**Computed surface energy, work function and mean nearest-neighbour distance of films with (100) faces**

We calculated surface energy, work function and mean nearest-neighbour distance for 10 films with (100) faces. The runs used PBEsol in GPAW 26.7.0. Results are in the table.

```json
[
  {"crystal": "Te(100)", "crystal structure": "Cmmm", "film": "11.3 Å", "surface energy (J/m²)": 0.3, "work function (eV)": 4.7, "mean nearest-neighbour distance (Å)": 3.07},
  {"crystal": "Fe2TeSe(100)", "crystal structure": "Pmmn", "film": "5.8 Å", "surface energy (J/m²)": 0.9, "work function (eV)": 4.6, "mean nearest-neighbour distance (Å)": 2.37},
  {"crystal": "BaRh2AsP(100)", "crystal structure": "I4mm", "film": "5.9 Å", "surface energy (J/m²)": 1.2, "work function (eV)": 3.9, "mean nearest-neighbour distance (Å)": 2.51},
  {"crystal": "YAlSi(100)", "crystal structure": "Cmcm", "film": "8.0 Å", "surface energy (J/m²)": 1.4, "work function (eV)": 3.6, "mean nearest-neighbour distance (Å)": 2.69},
  {"crystal": "NiSi(100)", "crystal structure": "Pmmn", "film": "5.9 Å", "surface energy (J/m²)": 1.8, "work function (eV)": 5.0, "mean nearest-neighbour distance (Å)": 2.30},
  {"crystal": "ZrCuSiAs(100)", "crystal structure": "P4/nmm", "film": "9.1 Å", "surface energy (J/m²)": 1.8, "work function (eV)": 4.6, "mean nearest-neighbour distance (Å)": 2.51},
  {"crystal": "V2Ga5(100)", "crystal structure": "P4/mbm", "film": "4.4 Å", "surface energy (J/m²)": 1.8, "work function (eV)": 4.4, "mean nearest-neighbour distance (Å)": 2.52},
  {"crystal": "Ti3MoN2(100)", "crystal structure": "Imm2", "film": "8.3 Å", "surface energy (J/m²)": 2.1, "work function (eV)": 3.6, "mean nearest-neighbour distance (Å)": 2.01},
  {"crystal": "Hf4ZnAu(100)", "crystal structure": "C2/m", "film": "5.7 Å", "surface energy (J/m²)": 2.8, "work function (eV)": 4.0, "mean nearest-neighbour distance (Å)": 2.82},
  {"crystal": "NbMo(100)", "crystal structure": "P2/m", "film": "6.5 Å", "surface energy (J/m²)": 3.2, "work function (eV)": 3.8, "mean nearest-neighbour distance (Å)": 2.61}
]
```

The mean nearest-neighbour distance of Te(100) is the largest in the set (3.07 Å). The mean nearest-neighbour distance of Ti3MoN2(100) is the smallest (2.01 Å). No clear link between the surface energy and the mean nearest-neighbour distance appears in these results.